Table of Poisson's ratio and band gap for crystals that contain indium

Here we collect the Poisson's ratio and band gap of 13 crystals that contain indium. The values come from calculations with r2SCAN+rVV10, run in the unnamed plane-wave code.

```json
[
  {"crystal": "In6SbAs2P3", "structure": "P31m", "Poisson's ratio": 0.296, "band gap (eV)": 0.31},
  {"crystal": "YAlInN3", "structure": "P3m1", "Poisson's ratio": 0.288, "band gap (eV)": 1.97},
  {"crystal": "YIn2N3", "structure": "P-3m1", "Poisson's ratio": 0.267, "band gap (eV)": 1.39},
  {"crystal": "In2SeS", "structure": "P-3m1", "Poisson's ratio": 0.271, "band gap (eV)": 1.03},
  {"crystal": "InAgSe2", "structure": "I-42d", "Poisson's ratio": 0.396, "band gap (eV)": 0.37},
  {"crystal": "In2S3", "structure": "R-3c", "Poisson's ratio": 0.353, "band gap (eV)": 1.08},
  {"crystal": "In3As2P", "structure": "Imm2", "Poisson's ratio": 0.294, "band gap (eV)": 0.41},
  {"crystal": "YGaInN3", "structure": "P3m1", "Poisson's ratio": 0.330, "band gap (eV)": 1.68},
  {"crystal": "ScInGe2S5", "structure": "P3m1", "Poisson's ratio": 0.315, "band gap (eV)": 0.00},
  {"crystal": "In2O3", "structure": "R-3", "Poisson's ratio": 0.302, "band gap (eV)": 1.80},
  {"crystal": "AlInS3", "structure": "R3c", "Poisson's ratio": 0.304, "band gap (eV)": 2.26},
  {"crystal": "AlInBiP", "structure": "R3m", "Poisson's ratio": 0.289, "band gap (eV)": 0.00},
  {"crystal": "InNi", "structure": "CsCl type", "Poisson's ratio": 0.349, "band gap (eV)": 0.00}
]
```

In this set, the band gap does not follow the Poisson's ratio in any clear way.